**Crystals of space group R3m compared by bulk modulus, shear modulus and minimum optical phonon frequency**

Calculations with PET-MAD-S 1.6+D3(BJ) in UPET 0.3.1 provided the bulk modulus, shear modulus and minimum optical phonon frequency of 7 crystals of space group R3m, which are summarized in the table below.

\begin{tabular}{lrrr}
\hline
crystal & bulk modulus (GPa) & shear modulus (GPa) & min. optical phonon at Γ (cm⁻¹) \\
\hline
Zn2Hg2SeS3 & 63 & 19.40 & 20.94 \\
ZrSiC2 & 159 & 59.98 & 154.03 \\
CdHg4S5 & 58 & 11.22 & 15.75 \\
YSc2GaN4 & 195 & 113.92 & 94.64 \\
SiSnC2 & 176 & 120.53 & 174.86 \\
Al2TeSe & 26 & 16.81 & 57.96 \\
YSc2Al2N5 & 208 & 151.93 & 122.09 \\
\hline
\end{tabular}

At the upper end of the minimum optical phonon frequency column stands SiSnC2 with 174.86 cm⁻¹. At the lower end stands CdHg4S5 with 15.75 cm⁻¹. When the crystals are compared pairwise, the one with the higher shear modulus mostly has the higher minimum optical phonon frequency too. Not every pair follows the rule. For Zn2Hg2SeS3 the shear modulus is 19.40 GPa and for Al2TeSe it is 16.81 GPa, yet the minimum optical phonon frequency of Zn2Hg2SeS3 (20.94 cm⁻¹) is lower than that of Al2TeSe (57.96 cm⁻¹).